## Results for crystals that contain phosphorus: estimated Vickers hardness, minimum direct gap and Poisson's ratio

Entries: 6 crystals that contain phosphorus. Columns: estimated Vickers hardness, minimum direct gap and Poisson's ratio, as calculated with rev-vdW-DF2 in CP2K 2026.2.

| crystal | estimated Vickers hardness (GPa) | minimum direct gap (eV) | Poisson's ratio |
|---|---|---|---|
| In2BP3 (I-4m2) | 5.60 | 0.3 | 0.2946 |
| AlP (wurtzite) | 7.05 | 2.4 | 0.2642 |
| Al3AsP2 (I-4m2) | 6.75 | 1.9 | 0.2589 |
| B3AsP2 (Imm2) | 22.52 | 1.9 | 0.1265 |
| BP (zinc blende) | 24.58 | 3.5 | 0.1246 |
| BP (wurtzite) | 24.64 | 2.8 | 0.1226 |

Crystals with a higher estimated Vickers hardness mostly have a lower Poisson's ratio. The comparison between AlP and Al3AsP2 breaks the pattern. The estimated Vickers hardness is 7.05 GPa for AlP and 6.75 GPa for Al3AsP2, but the Poisson's ratio of AlP, 0.2642, is higher than the 0.2589 found for Al3AsP2. The Poisson's ratio is highest for In2BP3 and lowest for BP (wurtzite), at 0.2946 and 0.1226.